**Calculated net spin moment per atom, mean nearest-neighbour distance and density of crystals that contain titanium**

Here are the calculated net spin moment per atom, mean nearest-neighbour distance and density of 12 crystals that contain titanium. Method: PBEsol, run in GPAW.

| crystal | net moment per atom (μB) | mean nearest-neighbour distance (Å) | density (g/cm³) |
|---|---|---|---|
| TiMoTe4 (P4/mmm) | 0.39 | 2.884 | 7.258 |
| Ce2TiAlO6 (P4/mmm) | 0.30 | 2.048 | 6.685 |
| KTiPBr (R3m) | 0.25 | 2.708 | 3.510 |
| NaTiBrN (R3m) | 0.24 | 2.357 | 4.325 |
| CaTi2S4 (I4_1/amd) | 0.23 | 2.449 | 3.322 |
| TiAlCoIr (Pmmm) | 0.22 | 2.569 | 10.237 |
| KTiSe2 (R3m) | 0.21 | 2.744 | 4.421 |
| TiCo8W3 (P-4m2) | 0.21 | 2.437 | 12.643 |
| TiCu2SnO6 (R3) | 0.20 | 1.970 | 6.056 |
| LiTi (CsCl type) | 0.15 | 2.724 | 2.925 |
| TiP (P6_3/mmc) | 0.10 | 2.440 | 4.354 |
| TiNbSn2O6 (P4/mmm) | 0.02 | 2.116 | 6.318 |

Knowing the mean nearest-neighbour distance of a crystal here does not tell much about its net spin moment per atom.